For 11 crystals that contain sulfur we calculated the density and mean nearest-neighbour distance with Stillinger-Weber, using LAMMPS. The results are collected in the table below.

```json
[
  {"crystal": "ZnCd3Se2S2", "structure": "P3m1", "density (g/cm³)": 5.19, "mean nearest-neighbour distance (Å)": 2.51},
  {"crystal": "Hg4Se3S", "structure": "P-43m", "density (g/cm³)": 8.13, "mean nearest-neighbour distance (Å)": 2.58},
  {"crystal": "Hg4TeS3", "structure": "I-42m", "density (g/cm³)": 7.88, "mean nearest-neighbour distance (Å)": 2.58},
  {"crystal": "Hg5Se2S3", "structure": "I-4m2", "density (g/cm³)": 7.94, "mean nearest-neighbour distance (Å)": 2.57},
  {"crystal": "Zn3CdTe2S2", "structure": "P3m1", "density (g/cm³)": 5.18, "mean nearest-neighbour distance (Å)": 2.49},
  {"crystal": "Zn3Se2S", "structure": "Cmc2_1", "density (g/cm³)": 4.88, "mean nearest-neighbour distance (Å)": 2.39},
  {"crystal": "Cd3Se2S", "structure": "Cm", "density (g/cm³)": 5.46, "mean nearest-neighbour distance (Å)": 2.57},
  {"crystal": "Cd3SeS2", "structure": "Cmc2_1", "density (g/cm³)": 5.16, "mean nearest-neighbour distance (Å)": 2.54},
  {"crystal": "Cd8Se5S3", "structure": "R3m", "density (g/cm³)": 5.43, "mean nearest-neighbour distance (Å)": 2.57},
  {"crystal": "Cd6Se5S", "structure": "Cm", "density (g/cm³)": 5.61, "mean nearest-neighbour distance (Å)": 2.59},
  {"crystal": "Cd3HgS4", "structure": "Pm", "density (g/cm³)": 5.55, "mean nearest-neighbour distance (Å)": 2.53}
]
```

- In most rows, a larger mean nearest-neighbour distance is paired with a higher density. Treat this as a tendency, not a rule.
- Cd3SeS2 and ZnCd3Se2S2 go against this tendency. The mean nearest-neighbour distance of Cd3SeS2 (2.54 Å) is larger than that of ZnCd3Se2S2 (2.51 Å), yet its density (5.16 g/cm³) is lower than the density of ZnCd3Se2S2 (5.19 g/cm³).
- Of the crystals listed, Hg4Se3S has the highest density (8.13 g/cm³) and Zn3Se2S has the lowest density (4.88 g/cm³).
- Averaged over the 4 crystals that contain mercury, the density is 7.38 g/cm³, compared with 5.27 g/cm³ for the remaining crystals.